Listed below are the calculated mean nearest-neighbour distance, elastic constant C11 and formation energy of 12 crystals of space group P-62m. All values come from PBE calculations carried out in the unnamed code.

```
crystal      mean nearest-neighbour distance (Å)  C11 (GPa)  formation energy (eV/atom)
Ta2WN3                                    2.0629        467                     -0.8367
PdPtSi                                    2.4578        266                     -0.7123
Ni6Sn2P                                   2.3427        214                     -0.2798
Zr12MnNiTe4                               2.8117        188                     -0.5563
MgCuP                                     2.4962        171                     -0.4402
Mg6Si2B                                   2.6383        130                      0.0387
MgAgP                                     2.6369        129                     -0.2978
LaInAu                                    3.0378        106                     -0.7673
LaMgTl                                    3.1542         77                     -0.3786
Rb5CuSe3                                  3.0034         23                     -0.8343
Rb5AgSe3                                  3.1015         22                     -0.8428
Rb5AuSe3                                  3.0892         22                     -0.8358
```

Averaged over the 3 crystals that contain selenium, the elastic constant C11 is 22 GPa. For the remaining crystals the mean is 194 GPa. As a general tendency, the mean nearest-neighbour distance is smaller where the elastic constant C11 is higher. One exception concerns Zr12MnNiTe4 and MgAgP. The elastic constant C11 is higher for Zr12MnNiTe4 (188 GPa) than for MgAgP (129 GPa), while the mean nearest-neighbour distance of Zr12MnNiTe4, at 2.8117 Å, is larger than that of MgAgP, at 2.6369 Å. The tendency is also not followed by LaMgTl relative to Rb5AuSe3. At 77 GPa, the elastic constant C11 of LaMgTl is higher than that of Rb5AuSe3 (22 GPa), whereas the mean nearest-neighbour distance of LaMgTl, at 3.1542 Å, is larger than that of Rb5AuSe3, at 3.0892 Å.